**Survey of crystals with the spinel structure with respect to lattice parameter a, elastic constant C12 and formation energy**

For 13 crystals with the spinel structure, the lattice parameter a, elastic constant C12 and formation energy were calculated with MACE-MPA-0 using MACE. The results are collected in the following table. The mean atomic mass listed in the table is not a result of the calculations but follows directly from the chemical formula.

| crystal | a (Å) | C12 (GPa) | mean atomic mass (u) | formation energy (eV/atom) |
|---|---|---|---|---|
| SiSn2N4 | 8.66 | 123 | 46 | -0.124 |
| La2CdS4 | 11.79 | 44 | 74 | -1.663 |
| Cr2FeTe4 | 11.33 | 33 | 96 | -0.105 |
| Mg2SiO4 | 8.18 | 99 | 20 | -2.892 |
| Zr2SiN4 | 8.73 | 157 | 38 | -1.194 |
| MgCr2Se4 | 10.78 | 58 | 63 | -0.729 |
| ZnCo2Se4 | 10.23 | 66 | 71 | -0.393 |
| LiTi2Te4 | 11.58 | 36 | 88 | -0.748 |
| Sc2ZnO4 | 8.82 | 125 | 31 | -3.060 |
| Al2CuO4 | 8.17 | 153 | 26 | -2.414 |
| Ga2CuO4 | 8.44 | 125 | 38 | -1.576 |
| CaNi2Se4 | 10.82 | 59 | 68 | -0.480 |
| MgAl2O4 | 8.16 | 147 | 20 | -3.129 |

A higher elastic constant C12 mostly goes together with a smaller lattice parameter a in this table. One departure from the trend concerns Zr2SiN4 and Mg2SiO4. With an elastic constant C12 of 157 GPa, Zr2SiN4 lies above Mg2SiO4 at 99 GPa, but its lattice parameter a, 8.73 Å, is larger than that of Mg2SiO4, 8.18 Å.